## Computed maximum zone-centre phonon frequency without LO shift and volume per atom, crystals that contain zinc

This table holds maximum zone-centre phonon frequency without LO shift and volume per atom of 16 crystals that contain zinc, each computed with PBEsol using SIESTA 5.4.2.

| crystal | max. phonon at Γ, no LO shift (cm⁻¹) | volume per atom (Å³) |
|---|---|---|
| LiZnC12 (P6/mmm) | 1455 | 11.62 |
| MnZnO3 (I4/mcm) | 920 | 9.36 |
| ZnGeN2 (R3m) | 761 | 11.67 |
| SrLaZnSbO6 (F-43m) | 760 | 12.78 |
| Zn3O4 (Fd-3m) | 617 | 10.57 |
| Zn3CdTeS3 (P3m1) | 341 | 23.10 |
| ZrZn2 (cubic Laves) | 326 | 15.96 |
| MgZn (WC type) | 302 | 17.44 |
| ZnAlCd (P4mm) | 296 | 17.91 |
| Zn4Ni (I4/mmm) | 270 | 15.57 |
| CsZn2Al2 (I4/mmm) | 246 | 23.81 |
| MnZnCd2Te4 (Cm) | 197 | 31.86 |
| Zn2PbBi (Pm) | 183 | 23.13 |
| HgZnTe2 (P3m1) | 181 | 31.87 |
| Zn2Pt (antifluorite) | 168 | 16.82 |
| ZnPb (WC type) | 149 | 23.90 |

Of all entries, LiZnC12 has the highest maximum zone-centre phonon frequency without LO shift at 1455 cm⁻¹, while ZnPb has the lowest at 149 cm⁻¹. The volume per atom tends to fall as the maximum zone-centre phonon frequency without LO shift rises, with some exceptions. Not every pair follows this. For Zn3CdTeS3 the maximum zone-centre phonon frequency without LO shift is 341 cm⁻¹, for Zn4Ni it is 270 cm⁻¹, yet the volume per atom of Zn3CdTeS3, at 23.10 Å³, is larger than the 15.57 Å³ of Zn4Ni. Crystals that contain oxygen, 3 in all, show a mean maximum zone-centre phonon frequency without LO shift of 766 cm⁻¹. For the others the mean is 375 cm⁻¹.